For this exercise I calculated the band gaps of 8 crystals of two elements with LDA, running GPAW, and collected the results in the table below. All calculations start from structures relaxed with another method, HSE06+D3. Only the mean atomic mass is not a calculated result here. The formula determines it.

| crystal | mean atomic mass (u) | band gap (eV) |
|---|---|---|
| GeF4 (C2/c) | 30 | 5.8 |
| InS (R-3m) | 73 | 0.6 |
| ZrS2 (CdI2 type) | 52 | 0.8 |
| HfS3 (P2_1/m) | 69 | 0.9 |
| SnF4 (C2/c) | 39 | 2.4 |
| SiS2 (CdI2 type) | 31 | 1.3 |
| SiF4 (C2/c) | 21 | 8.1 |
| PbF4 (C2/c) | 57 | 0.9 |

No crystal in the table has a band gap above that of SiF4 (8.1 eV) or below that of InS (0.6 eV). Crystals with a higher mean atomic mass mostly have a smaller band gap. There are exceptions, such as HfS3 and ZrS2: HfS3 has the higher mean atomic mass (69 u against 52 u), yet its band gap is larger (0.9 eV against 0.8 eV).